# Screening results: minimum direct gap and ionisation energy for sheets that contain bismuth

Using GPAW 26.7.0 with r2SCAN+D3(BJ), we computed the minimum direct gap and ionisation energy for a set of 8 sheets that contain bismuth, listed in the table that follows. We took structures that had already been relaxed with PBE+D3(BJ).

```
crystal                    form  minimum direct gap (eV)  ionisation energy (eV)
BiI3                   3 layers                     2.75                   6.620
Bi2Se3             single layer                     1.54                   6.186
Bi2TeSe2           single layer                     1.74                   6.142
BiSbTeSe2          single layer                     1.38                   5.751
Bi3SbTe6           single layer                     1.33                   5.393
Bi2Te3     parallel, Te over Te                     1.19                   5.305
Bi2Te2Se               2 layers                     0.73                   5.220
CaBiS2F            single layer                     0.96                   5.002
```

The ionisation energy and the minimum direct gap follow each other fairly well. A higher ionisation energy usually means a larger minimum direct gap. Not every crystal fits, though. Bi2Se3 has an ionisation energy of 6.186 eV against 6.142 eV for Bi2TeSe2, but its minimum direct gap, at 1.54 eV, is smaller than the 1.74 eV of Bi2TeSe2. The minimum direct gap spans from 0.73 eV for Bi2Te2Se up to 2.75 eV for BiI3.